## Results for crystals that contain silicon: band gaps

We calculated band gaps for 9 crystals that contain silicon. The runs used PBE+D3(BJ) in GPAW. Results are in the table. Before these calculations, the structures were relaxed with LDA. Mean atomic mass is included for reference. It is derived from the formula alone.

```
crystal    structure  band gap (eV)  mean atomic mass (u)
SrSi2       I4_1/amd            0.0                  47.9
SiS2           I-42d            2.8                  30.7
Zn2SiGeN4       P2_1            2.9                  35.9
Mg2SiGeN4       P2_1            3.7                  25.7
Si2N2O        Cmc2_1            5.3                  20.0
SiO2          C222_1            5.8                  20.0
SiO2          P6_422            6.1                  20.0
SiO2          P6_222            6.1                  20.0
SiO2        P4_12_12            6.2                  20.0
```

In most cases, a larger band gap goes with a lower mean atomic mass. Zn2SiGeN4 and SiS2 do not fit. With 2.9 eV against 2.8 eV, Zn2SiGeN4 has the larger band gap. Its mean atomic mass, 35.9 u, is nonetheless higher than that of SiS2, 30.7 u. The band gap ranges from 0.0 eV for SrSi2 to 6.2 eV for SiO2 (P4_12_12).

PBE+D3(BJ) usually gives band gaps below the measured values.